# Table of Fermi velocity and mean nearest-neighbour distance for crystals of three elements

Calculations with r2SCAN in VASP gave the Fermi velocity and mean nearest-neighbour distance of 9 crystals of three elements shown in the table. The mean atomic mass listed for each crystal follows directly from its formula.

| crystal | mean atomic mass (u) | mean Fermi velocity (×10⁵ m/s) | mean nearest-neighbour distance (Å) |
|---|---|---|---|
| NaLiO2 (P4/mmm) | 15.5 | 1.19 | 2.2055 |
| Cu2AsCl (P3m1) | 59.4 | 4.64 | 2.3683 |
| ScNi2Sn (Heusler) | 70.3 | 3.91 | 2.6922 |
| AlCuMo2 (P4/mmm) | 70.6 | 6.12 | 2.6125 |
| AlFe2W (Heusler) | 80.6 | 1.98 | 2.5205 |
| SrGaAg2 (R-3m) | 93.3 | 7.30 | 2.8278 |
| TaWC2 (Pmm2) | 97.2 | 3.76 | 2.2164 |
| In2CuAg (Pmm2) | 100.3 | 9.57 | 2.8229 |
| ScGaPt2 (Heusler) | 126.2 | 7.57 | 2.7581 |

- A higher Fermi velocity mostly goes with a larger mean nearest-neighbour distance.
- One exception: Fermi velocity is 4.64 ×10⁵ m/s for Cu2AsCl and 3.91 ×10⁵ m/s for ScNi2Sn, while mean nearest-neighbour distance is 2.3683 Å for Cu2AsCl and 2.6922 Å for ScNi2Sn, so the mean nearest-neighbour distance of Cu2AsCl is smaller despite its higher Fermi velocity.
- Among the crystals listed, mean nearest-neighbour distance is largest for SrGaAg2 and smallest for NaLiO2, with 2.8278 Å and 2.2055 Å respectively.